I ran r2SCAN+rVV10 calculations in the unnamed plane-wave code for 15 point defects in crystals that contain oxygen, and the table gives the resulting maximum gap near the Fermi level and maximum atomic spin moment. These values refer to structures relaxed beforehand with PBEsol.

| crystal | crystal structure | defect | max. gap near the Fermi level (eV) | max. spin moment of an atom (μB) |
|---|---|---|---|---|
| MgZnCdO3 | Cm | Ni-doped, cell of 36 atoms | 0.532 | 1.59 |
| Li3AsO4 | Pmn2_1 | N-doped, cell of 32 atoms | 2.468 | 0.57 |
| GaInO3 | C2/m | 12.5% Zn | 2.005 | 0.20 |
| YNbGe2O8 | I-4 | Ge vacancy (site 1 of 2), cell of 23 atoms | 2.135 | 0.68 |
| HfTiPb2O6 | Pmm2 | Nb-doped, cell of 40 atoms | 2.597 | 0.16 |
| Mg3MnO4 | C2/m | O vacancy (next to 5 Mg and 1 Mn), cell of 31 atoms | 1.519 | 4.16 |
| KAgO | I4/mmm | Co-doped, cell of 36 atoms | 0.843 | 1.71 |
| SrSc2ZrO6 | Pmc2_1 | Sc interstitial, cell of 41 atoms | 3.670 | 0.25 |
| LuScSi2O7 | C2 | Lu interstitial, cell of 34 atoms | 3.866 | 0.15 |
| ZnO | P4_2/mnm | N-doped, +3% biaxial strain in the (001) plane, cell of 32 atoms | 0.643 | 0.37 |
| Li2CrO4 | Cmcm | O vacancy (2-fold site), cell of 27 atoms | 1.753 | 1.12 |
| WPbO4 | I4_1/a | Cl-doped, cell of 24 atoms | 2.292 | 0.31 |
| ZnSi2SnO7 | C2 | Sb-doped, cell of 33 atoms | 2.253 | 0.16 |
| MnSeO4 | Cmcm | Mn-on-Se antisite, cell of 36 atoms | 0.833 | 3.95 |
| NiSb2O4 | P4_2/mbc | O vacancy (next to 2 Ni and 1 Sb), cell of 27 atoms | 0.276 | 1.64 |

Of the crystals listed, the O vacancy in Mg3MnO4 has the largest maximum atomic spin moment, at 4.16 μB, while the Lu interstitial in LuScSi2O7 has the smallest, at 0.15 μB. The maximum gap near the Fermi level and the maximum atomic spin moment broadly move in opposite directions. Crystals with a larger maximum gap near the Fermi level mostly have a smaller maximum atomic spin moment. This does not hold for N-doped Li3AsO4 and GaInO3 with 12.5% Zn. Although the maximum gap near the Fermi level of N-doped Li3AsO4 is larger (2.468 eV compared with 2.005 eV), its maximum atomic spin moment is larger (0.57 μB compared with 0.20 μB). Although the maximum gap near the Fermi level is almost identical for Co-doped KAgO (0.843 eV) and the Mn-on-Se antisite in MnSeO4 (0.833 eV), the maximum atomic spin moment differs markedly: 1.71 μB against 3.95 μB.